Listed are 14 crystals that contain gallium together with their mean nearest-neighbour distance and density. The numbers come from calculations with HSE06+D3, run in VASP. The mean atomic mass column is derived from the formula and is not a computed property.

```
crystal      structure  mean nearest-neighbour distance (Å)  density (g/cm³)  mean atomic mass (u)
Ga2Te5            C2/m                               2.6583            5.672                 111.1
AlGa3Te10           P1                               2.6540            5.489                 108.0
AlGaTe5             Cm                               2.6549            5.291                 105.0
GaTe              R-3m                               2.5527            5.290                  98.7
Ga7InTe3Se5       P3m1                               2.5207            5.165                  86.3
Al3GaTe10           P1                               2.6523            5.144                 101.9
GaSe          P6_3/mmc                               2.4526            4.932                  74.3
Ga2Se5            C2/m                               2.4158            4.889                  76.3
MgGa2Se4          R-3m                               2.4067            4.690                  68.5
Ga4Se3S             Pm                               2.4112            4.659                  68.5
Ga8Se5S3          P3m1                               2.4104            4.541                  65.6
NbGaF8            Cmmm                               1.8420            4.030                  31.5
GaHgCl4            P-1                               2.2375            3.880                  68.7
GaS           P6_3/mmc                               2.3270            3.846                  50.9
```

The largest mean nearest-neighbour distance in the table belongs to Ga2Te5, at 2.6583 Å. At the other end, NbGaF8 has the smallest mean nearest-neighbour distance, at 1.8420 Å. By and large, the mean nearest-neighbour distance and the density rise together here: where the mean nearest-neighbour distance is larger, the density is usually higher too. The trend does not hold for GaS compared with NbGaF8. Although GaS has the larger mean nearest-neighbour distance, 2.3270 Å against 1.8420 Å, its density of 3.846 g/cm³ is lower than the 4.030 g/cm³ of NbGaF8.